I ran PBEsol calculations in GPAW on 11 films with (110) faces, and the table below collects their electron affinity and minimum direct gap. The geometries come from an earlier relaxation with r2SCAN.

| crystal | crystal structure | film | electron affinity (eV) | minimum direct gap (eV) |
|---|---|---|---|---|
| LiInO2(110) | I4_1/amd | 9.2 Å | 3.89 | 1.607 |
| SrMgSe2(110) | P4/mmm | 14.8 Å | 3.63 | 0.897 |
| ZnTe(110) | zinc blende | 4.4 Å | 2.91 | 2.532 |
| HfSnO4(110) | I4_1md | 9.6 Å | 5.61 | 2.313 |
| MgTe(110) | rock salt | 8.4 Å | 4.08 | 0.922 |
| CaC2(110) | I4/mmm | 10.8 Å | 3.57 | 1.737 |
| AlN(110) | zinc blende | 6.2 Å | 3.22 | 2.737 |
| Cd2Sn3O8(110) | C2/m | 10.9 Å | 5.68 | 1.074 |
| Li3ICl2(110) | I4/mmm | 5.5 Å | 1.19 | 5.480 |
| TiRuTe(110) | half-Heusler | 8.6 Å | 3.83 | 0.295 |
| Rb2SiF6(110) | Fm-3m | 12.2 Å | 1.34 | 6.660 |

Where the electron affinity is larger, the minimum direct gap is usually smaller. Compare HfSnO4(110) with SrMgSe2(110): HfSnO4(110) has the larger electron affinity (5.61 eV versus 3.63 eV), but a minimum direct gap (2.313 eV) that is larger than that of SrMgSe2(110) (0.897 eV).